This table collects calculated defect formation energy and outward shift of the neighbours for 15 point defects in crystals that contain lithium, obtained with SevenNet-0 in SevenNet.

```
crystal     crystal structure                                                                defect  defect formation energy (eV)  mean outward shift of neighbours (Å)
Li3Al2GaO6               C2/m             O vacancy (next to 1 Al, 2 Ga and 3 Li), cell of 35 atoms                         5.851                                 0.013
Na2LiF3                 P-3m1                                          Na vacancy, cell of 23 atoms                         5.327                                 0.133
NaLiAsPN4                 I-4                                          Li vacancy, cell of 31 atoms                         3.234                                 0.059
LiGaS2                 Pna2_1                             S vacancy (site 1 of 2), cell of 31 atoms                         2.586                                -0.144
LiMnAs                 P4/nmm                                   Li-on-As antisite, cell of 24 atoms                         2.466                                -0.019
Li6ZnCl8                Fm-3m                                   Zn-on-Li antisite, cell of 30 atoms                         2.243                                -0.078
LiInO                    Cmmm  O vacancy, −0.8% biaxial strain in the (110) plane, cell of 23 atoms                         2.186                                 0.111
Li2TaNbO6                  R3                                   Nb-on-Ta antisite, cell of 40 atoms                         1.170                                 0.014
Li4IN                    R-3m                            Li vacancy (6-fold site), cell of 23 atoms                         0.595                                -0.239
Li2PdH4                I4/mmm                                   Pd-on-Li antisite, cell of 28 atoms                         0.558                                -0.308
Li5Bi                     R32                  Li vacancy (next to 3 Bi and 9 Li), cell of 23 atoms                         0.064                                -0.050
LiBC5                    Amm2                       B-on-C antisite (site 1 of 3), cell of 28 atoms                         0.009                                 0.060
LiC6                   P6/mmm                                          Li vacancy, cell of 41 atoms                        -0.214                                 0.030
LiTa2AgO6                  R3                                          Ag vacancy, cell of 39 atoms                        -0.311                                -0.017
LiBr                rock salt                                          Br vacancy, cell of 53 atoms                        -1.149                                 0.275
```

The largest outward shift of the neighbours in the table belongs to the Br vacancy in LiBr, at 0.275 Å, and the smallest to the Pd-on-Li antisite in Li2PdH4, at -0.308 Å. Sorting by the outward shift of the neighbours gives no clear order in the defect formation energy. The Li vacancy in NaLiAsPN4 and the B-on-C antisite in LiBC5 have nearly the same outward shift of the neighbours (0.059 Å and 0.060 Å) but clearly different defect formation energies (3.234 eV and 0.009 eV).

All defects are neutral. Their energies refer to atoms exchanged with the pure elements.